# Silicon-doped crystals and their change in volume per atom, maximum gap near the Fermi level and distance to the site's neighbours

Here we compare 13 silicon-doped crystals. For each, the table gives the change in volume per atom, maximum gap near the Fermi level and distance to the site's neighbours. These were calculated with PBEsol, using VASP.

```
crystal      crystal structure                      defect  change in volume (%)  max. gap near the Fermi level (eV)  mean distance to neighbours (Å)
GaAlSb2                 Pmc2_1  Si-doped, cell of 32 atoms                   0.2                               0.224                           2.6150
Al3Ga2SbAs4                R3m  Si-doped, cell of 30 atoms                  −0.2                               0.431                           2.5140
Al2Ga2SbAs3               Fmm2  Si-doped, cell of 32 atoms                   0.0                               0.544                           2.4662
AlInAs2                   P3m1  Si-doped, cell of 36 atoms                   0.3                               0.305                           2.4527
Al4SbP3                  P-43m  Si-doped, cell of 32 atoms                  −1.5                               0.491                           2.3936
AlInAg2Se4                 I-4  Si-doped, cell of 32 atoms                   0.5                               0.328                           2.3586
B6P                       R-3m  Si-doped, cell of 28 atoms                   1.4                               2.344                           1.9715
CdGeO3                    R-3c  Si-doped, cell of 40 atoms                  −1.4                               1.214                           1.8362
GaAlN2                    P3m1  Si-doped, cell of 36 atoms                   0.0                               2.860                           1.7783
GaAl3N4                   P3m1  Si-doped, cell of 32 atoms                  −0.3                               3.373                           1.7732
BN                    wurtzite  Si-doped, cell of 48 atoms                   2.3                               4.539                           1.7059
P3N5                      Imm2  Si-doped, cell of 32 atoms                   0.8                               2.530                           1.7029
BaLi2MgP2O8                P-3  Si-doped, cell of 42 atoms                   0.8                               5.682                           1.6387
```

The range of the distance to the site's neighbours runs from 1.6387 Å for Si-doped BaLi2MgP2O8 to 2.6150 Å for Si-doped GaAlSb2. The distance to the site's neighbours and the maximum gap near the Fermi level tend to move in opposite directions. A larger distance to the site's neighbours mostly comes with a smaller maximum gap near the Fermi level. An exception appears with Si-doped Al2Ga2SbAs3 and Si-doped AlInAg2Se4. Of the two, Si-doped Al2Ga2SbAs3 has the larger distance to the site's neighbours: 2.4662 Å versus 2.3586 Å. Its maximum gap near the Fermi level, however, is larger: 0.544 eV versus 0.328 eV. The 4 crystals that contain antimony have a mean distance to the site's neighbours of 2.4972 Å. The others have a mean of 1.9131 Å.